For 11 indium-doped crystals, we calculated the distance to the site's neighbours and change in volume per atom with PBE+D3(BJ), using VASP 6.6.1, and gathered the results in the table.

```
crystal,crystal structure,defect,mean distance to neighbours (Å),change in volume (%)
VMoS4,P-6m2,"In-doped, cell of 24 atoms",2.5460,4.01
MnCl2,P4_2/nmc,"In-doped, cell of 24 atoms",2.5968,3.84
WMoS4,P-6m2,"In-doped, cell of 24 atoms",2.5413,3.38
MgZnO2,Pmma,"In-doped, cell of 32 atoms",2.1554,3.17
MoSe2,P6_3/mmc,"In-doped, cell of 24 atoms",2.6900,2.90
PtSe2,CdI2 type,"In-doped, +2.4% biaxial strain in the (0001) plane, cell of 27 atoms",2.7102,2.63
NbW2MoS8,P3m1,"In-doped, cell of 36 atoms",2.6083,2.20
CdCl2,R-3m,"In-doped, cell of 36 atoms",2.7692,1.02
SiPbAs2,R3m,"In-doped, −1.5% biaxial strain in the (0001) plane, cell of 28 atoms",2.6855,-0.10
ZrSnSe2S2,P3m1,"In-doped, cell of 24 atoms",2.6843,-0.43
CdPbTe2,R3m,"In-doped, cell of 28 atoms",2.8968,-0.83
```

- In-doped VMoS4 has the largest change in volume per atom in the table, at 4.01 %, and In-doped CdPbTe2 the smallest, at -0.83 %.
- There is a clear tendency here for a larger change in volume per atom to come with a smaller distance to the site's neighbours.
- Compare In-doped PtSe2 with In-doped ZrSnSe2S2. In-doped PtSe2 has a larger change in volume per atom, 2.63 % against -0.43 %, and still its distance to the site's neighbours, at 2.7102 Å, is larger than that of In-doped ZrSnSe2S2, at 2.6843 Å.
- Among the 4 crystals that contain molybdenum, the mean change in volume per atom is 3.12 %. The remaining crystals average 1.33 %.